Table of density, band gap and mean nearest-neighbour distance for crystals that contain tellurium

Calculated values of the density, band gap and mean nearest-neighbour distance for 6 crystals that contain tellurium are collected in the table. The calculations used BLYP in SIESTA 5.4.2. The mean atomic mass follows from the chemical formula alone and did not need any calculation.

```
crystal	structure	density (g/cm³)	band gap (eV)	mean nearest-neighbour distance (Å)	mean atomic mass (u)
KNaTe	Pnma	2.88	1.929	3.338	63.2
Cs2MnSnTe4	Fddd	4.24	0.374	3.129	118.7
CdTe	zinc blende	5.28	0.388	2.905	120.0
Cd4Te3Se	P-43m	5.27	0.323	2.806	113.9
Cd2TeSe	P-4m2	5.25	0.271	2.777	107.8
Cd4TeSe3	P-43m	5.22	0.326	2.746	101.8
```

For the density, the extremes are CdTe at 5.28 g/cm³ and KNaTe at 2.88 g/cm³. In most cases, a crystal with a higher density also has a higher mean atomic mass. Compare Cd2TeSe with Cs2MnSnTe4. The density of Cd2TeSe is higher (5.25 g/cm³ against 4.24 g/cm³), while its mean atomic mass is lower (107.8 u against 118.7 u). For Cs2MnSnTe4, the mean atomic mass is higher than for Cd2TeSe, yet the density is lower. This comes from the room each atom takes up, 46.5 Å³ against 34.1 Å³. With density equal to mean atomic mass over volume per atom, the volume wins. Splitting the table, the 3 crystals that contain selenium give a mean density of 5.25 g/cm³ and the remaining ones 4.13 g/cm³.